**Crystals of space group R3m compared by density and mean nearest-neighbour distance**

This covers 8 crystals of space group R3m. The density and mean nearest-neighbour distance in the table were all obtained from PET-OMat-S+D3(BJ) calculations in UPET.

| crystal | density (g/cm³) | mean nearest-neighbour distance (Å) |
|---|---|---|
| Rb4CdAsP | 3.3 | 3.03 |
| Cd5Te4Se | 5.7 | 2.77 |
| Cd4SeS3 | 5.0 | 2.55 |
| Zn5Te3S2 | 5.2 | 2.45 |
| Ga5As2P3 | 4.6 | 2.38 |
| CuInS2 | 4.8 | 2.34 |
| In2O3 | 6.7 | 2.14 |
| TiSiC2 | 3.6 | 1.93 |

Rb4CdAsP has the largest mean nearest-neighbour distance in the table (3.03 Å), and TiSiC2 has the smallest mean nearest-neighbour distance (1.93 Å). As far as this table goes, the density doesn't follow the mean nearest-neighbour distance in any consistent way.